### Fermi velocities of crystals with the fluorite structure

The table below lists Fermi velocities for 11 crystals with the fluorite structure, calculated with WC in FLEUR. These calculations start from structures relaxed earlier with PBE. The mean atomic mass needs no calculation, since it follows from the formula of each crystal.

```
crystal  mean Fermi velocity (×10⁵ m/s)  mean atomic mass (u)
ZrH2                               2.58                 31.08
TiSi2                              3.53                 34.68
NiSi2                              6.85                 38.29
RuSi2                              5.38                 52.41
HfH2                               2.80                 60.17
NiW2                               3.53                142.12
TiAl2                              4.05                 33.94
NbH2                               5.43                 31.64
CoSi2                              7.39                 38.37
TaAl2                              3.58                 78.30
TiH2                               1.90                 16.63
```

Knowing the mean atomic mass of a crystal here says little about its Fermi velocity.